Set: 7 crystals of space group P-4m2. Quantities: shear modulus, volume per atom, bulk modulus and longitudinal speed of sound. Source: PBEsol calculations in Quantum ESPRESSO 7.5.

```
crystal     shear modulus (GPa)  volume per atom (Å³)  bulk modulus (GPa)  longitudinal speed of sound (km/s)
Nb2FeRuSb2                 77.2                 18.11              183.75                                 5.7
Si7Ge                      60.5                 20.32               90.75                                 7.9
MgZnTe2                    16.1                 30.54               43.25                                 3.7
GaAl3As4                   40.4                 22.87               71.56                                 5.5
Be2TeSe                    46.5                 19.40               69.06                                 5.2
NbVFe2Sb2                  69.6                 16.37              180.07                                 5.7
Li2ZnCdAs2                 37.2                 18.55               56.61                                 4.6
```

In most cases, where the volume per atom is larger, the shear modulus is lower. The trend fails for Si7Ge against Li2ZnCdAs2. Volume per atom: 20.32 Å³ and 18.55 Å³. Shear modulus: 60.5 GPa and 37.2 GPa. The shear modulus of Si7Ge is higher despite the larger volume per atom. The volume per atom spans from 16.37 Å³ for NbVFe2Sb2 to 30.54 Å³ for MgZnTe2.